For this table we took 13 crystals that contain zirconium and ran SevenNet-l3i5 calculations in SevenNet 0.13.0 to get their volume per atom, elastic constant C33, maximum zone-centre phonon frequency without LO shift and elastic constant C13.

| crystal | structure | volume per atom (Å³) | C33 (GPa) | max. phonon at Γ, no LO shift (cm⁻¹) | C13 (GPa) |
|---|---|---|---|---|---|
| Ba2ZrVS6 | P-3m1 | 24.44 | 75.54 | 366.65 | 16.6 |
| Zr5Se4 | I4/m | 22.78 | 139.51 | 206.09 | 47.5 |
| ZrO2 | P4_2/nmc | 11.75 | 229.76 | 637.06 | 49.0 |
| LiZrSiAs | P4/nmm | 17.08 | 125.15 | 399.83 | 52.6 |
| Zr3C | P6_322 | 19.34 | 138.99 | 435.69 | 65.2 |
| Mg2ZrHfO6 | P4/mmm | 13.81 | 332.22 | 877.61 | 74.8 |
| ZrAgSiAs | P4/nmm | 17.99 | 147.85 | 312.97 | 77.6 |
| BaZr2PbO6 | P4/mmm | 15.18 | 289.61 | 704.63 | 79.8 |
| ZrSi7C8 | P3m1 | 11.23 | 391.64 | 886.93 | 88.7 |
| ZrCo6Si3Ge3 | P-6m2 | 12.65 | 435.21 | 424.55 | 111.0 |
| ZrHfCrN3 | P3m1 | 10.82 | 232.81 | 519.67 | 160.9 |
| Zr5TiN6 | P-3m1 | 11.85 | 379.12 | 554.94 | 179.5 |
| ZrHf3N4 | R-3m | 11.83 | 371.78 | 474.41 | 192.1 |

ZrCo6Si3Ge3 stood out with the highest elastic constant C33 of the set, 435.21 GPa, and Ba2ZrVS6 with the lowest elastic constant C33, 75.54 GPa. As a tendency rather than a strict rule, the crystals with the higher elastic constants C13 also had the higher elastic constants C33. Take ZrHf3N4 and ZrCo6Si3Ge3. ZrHf3N4 had a higher elastic constant C13 (192.1 GPa vs. 111.0 GPa) but a lower elastic constant C33 (371.78 GPa vs. 435.21 GPa), which went against the trend. Another case like that was LiZrSiAs versus Zr5Se4. The elastic constant C13 of LiZrSiAs came out at 52.6 GPa and that of Zr5Se4 at 47.5 GPa, so LiZrSiAs was ahead there, but the elastic constant C33 of LiZrSiAs was lower at 125.15 GPa, compared with 139.51 GPa for Zr5Se4.